## Crystals that contain vanadium compared by net spin moment per atom and formation energy

Below are net spin moment per atom and formation energy of 9 crystals that contain vanadium. None of the values is measured. They were computed in GPAW 26.7.0 with PBEsol. The formula determines the mean atomic mass. No calculation was involved.

```
crystal   structure  net moment per atom (μB)  mean atomic mass (u)  formation energy (eV/atom)
VFe            Cmmm                      0.00                  53.4                       -0.13
V2MnFe       P4/mmm                      0.13                  53.2                       -0.24
TiVO4            Pc                      0.17                  27.1                       -2.71
HfVO4            Pc                      0.17                  48.9                       -2.90
TiV2Fe3       P-3m1                      0.25                  52.9                       -0.25
V2MoSnO8       Immm                      0.33                  37.0                       -2.05
TaVO4       P-42_1m                      0.33                  49.3                       -2.64
VAlO3           R-3                      0.40                  25.2                       -2.62
V3Te2Se       P-6m2                      0.88                  81.2                       -0.11
```

The largest net spin moment per atom belongs to V3Te2Se, at 0.88 μB. The smallest belongs to VFe, at 0.00 μB. There is no clear pattern between the mean atomic mass and the net spin moment per atom in this data. The 3 crystals that contain iron have a mean net spin moment per atom of 0.13 μB. The others average 0.38 μB.